## Density of states near the Fermi level, work function and surface energy of films with (010) faces

The following table gives the density of states near the Fermi level, work function and surface energy for 9 films with (010) faces. The values are results of PBEsol calculations run in GPAW 26.7.0.

\begin{tabular}{lrrrrr}
\hline
crystal & crystal structure & film & DOS within 0.2 eV of the Fermi level (states/eV per atom) & work function (eV) & surface energy (J/m²) \\
\hline
Nb2WMo3(010) & Cmm2 & 6.8 Å & 0.97 & 4.8 & 3.0 \\
Ta3CN2(010) & Imm2 & 4.5 Å & 0.96 & 4.7 & 3.9 \\
VMo2Si5Ge(010) & Cm & 9.0 Å & 0.63 & 4.3 & 2.3 \\
TiAl2(010) & Pmmn & 9.4 Å & 0.83 & 4.0 & 1.7 \\
Ba2Bi3(010) & Immm & 11.7 Å & 0.49 & 3.7 & 0.5 \\
Ca2GeSn(010) & Amm2 & 7.0 Å & 0.51 & 3.4 & 0.9 \\
Ca2GaSb(010) & Amm2 & 6.9 Å & 0.47 & 3.3 & 0.8 \\
Ca2ZnAg(010) & Amm2 & 6.1 Å & 0.89 & 3.3 & 0.7 \\
ZrHf2CN2(010) & Imm2 & 4.5 Å & 0.39 & 2.6 & 1.9 \\
\hline
\end{tabular}

Of all crystals listed, Nb2WMo3(010) shows the largest work function (4.8 eV). At the other end of the range stands ZrHf2CN2(010), with 2.6 eV. In general, the work function is larger where the density of states near the Fermi level is higher. The trend does not hold for all pairs. The density of states near the Fermi level of Ca2ZnAg(010) is higher than that of Ba2Bi3(010) (0.89 states/eV per atom against 0.49 states/eV per atom), but its work function is smaller (3.3 eV against 3.7 eV). For the rest of the table the mean work function is 4.0 eV, whereas for the 3 crystals that contain calcium it is 3.3 eV.